Computed gap between filled and empty levels and outward shift of the neighbours for selenium vacancies

Below are 8 selenium vacancies with their gap between filled and empty levels and outward shift of the neighbours. All values were calculated with r2SCAN+rVV10 using the unnamed plane-wave code.

```
crystal      crystal structure                                      defect  gap between filled and empty levels (eV)  mean outward shift of neighbours (Å)
Cd2SeS                   P-4m2                Se vacancy, cell of 31 atoms                                       1.9                                  -0.5
W2Se3S                    P3m1  Se vacancy (site 2 of 3), cell of 23 atoms                                       0.7                                  -0.1
WMoSe4                   P-6m2  Se vacancy (next to 3 W), cell of 23 atoms                                       0.7                                  -0.1
GeBiSb3Se7                P3m1  Se vacancy (site 5 of 7), cell of 35 atoms                                       0.5                                  -0.1
GaInTeSe                     –         Se vacancy, sheet, cell of 35 atoms                                       0.5                                  -0.1
PtSn3Se8                 P-3m1  Se vacancy (site 4 of 4), cell of 35 atoms                                       0.3                                   0.1
LiAsSe2                   C2/m  Se vacancy (6-fold site), cell of 31 atoms                                       0.3                                  -0.1
Zr4Te3Se3S2               P3m1  Se vacancy (site 3 of 3), cell of 47 atoms                                       0.0                                   0.3
```

There is a general tendency here: the gap between filled and empty levels is mostly smaller where the outward shift of the neighbours is larger.